For this report I calculated the effective electron mass and minimum direct gap of 9 crystals of three elements with PBE, using GPAW 26.7.0, and the results are collected in the table.

```
crystal	electron mass (mₑ)	minimum direct gap (eV)
Cd6Te5S (Cm)	0.06	0.434
CdSnS3 (R-3)	0.07	0.507
MgZn3S4 (Pmm2)	0.19	2.268
MgZn3O4 (Pm)	0.21	1.265
Sc3C2I (P-3m1)	0.43	0.648
Sr2CaCl6 (I4/mmm)	0.44	4.465
ZrSi5C6 (R3)	0.49	1.900
CdSnF6 (R-3)	0.54	3.865
SiAs2O7 (P6_3/m)	0.60	2.896
```

I found the largest effective electron mass for SiAs2O7, at 0.60 mₑ, while the smallest belongs to Cd6Te5S, at 0.06 mₑ. Crystals with a larger minimum direct gap mostly have a larger effective electron mass as well, though this is a tendency and not a strict rule. For MgZn3S4 and Sc3C2I, the relation is reversed. The minimum direct gap of MgZn3S4 is larger (2.268 eV against 0.648 eV), but its effective electron mass is smaller (0.19 mₑ against 0.43 mₑ).